Crystals that contain fluorine: mean nearest-neighbour distance and band gap

The table lists 12 crystals that contain fluorine together with their mean nearest-neighbour distance and band gap, calculated with r2SCAN+rVV10 in the unnamed code. Mean atomic masses are included for reference. They are fixed by the formula and are not calculated quantities.

| crystal | mean atomic mass (u) | mean nearest-neighbour distance (Å) | band gap (eV) |
|---|---|---|---|
| Sr2Ti2Bi2OF2 (I4/mmm) | 82.55 | 2.4336 | 0.000 |
| Ta2PtP3F3 (Cm) | 78.54 | 2.1808 | 0.558 |
| CsLiCdF4 (P4/mmm) | 46.89 | 2.3292 | 3.655 |
| CsLiZnF4 (P4/mmm) | 40.17 | 2.1515 | 4.609 |
| BaNiF6 (R-3m) | 38.75 | 1.8981 | 2.185 |
| ZrNbF6 (Fm-3m) | 37.26 | 2.0646 | 0.000 |
| NaMgF3 (cubic perovskite) | 20.86 | 2.0968 | 7.034 |
| Na3LiF4 (Pm-3m) | 18.99 | 2.2338 | 7.658 |
| SnH22C16Br6N2F2 (P-1) | 17.93 | 1.3266 | 2.478 |
| SiH22C16Br6N2F2 (P-1) | 16.08 | 1.3033 | 2.779 |
| LiF2 (Cmce) | 14.98 | 1.9993 | 0.000 |
| LiF (rock salt) | 12.97 | 1.9869 | 10.380 |

With respect to the mean nearest-neighbour distance, the extremes are Sr2Ti2Bi2OF2 at 2.4336 Å and SiH22C16Br6N2F2 at 1.3033 Å. A larger mean nearest-neighbour distance goes, as a rule, with a higher mean atomic mass. A counterexample is provided by Na3LiF4 and BaNiF6. The mean nearest-neighbour distance is 2.2338 Å for Na3LiF4 and 1.8981 Å for BaNiF6, so that of Na3LiF4 is larger. The mean atomic mass is 18.99 u for Na3LiF4 and 38.75 u for BaNiF6, so that of Na3LiF4 is lower. Although the mean nearest-neighbour distance of Ta2PtP3F3 (2.1808 Å) is close to that of CsLiZnF4 (2.1515 Å), their mean atomic mass differs markedly: 78.54 u against 40.17 u.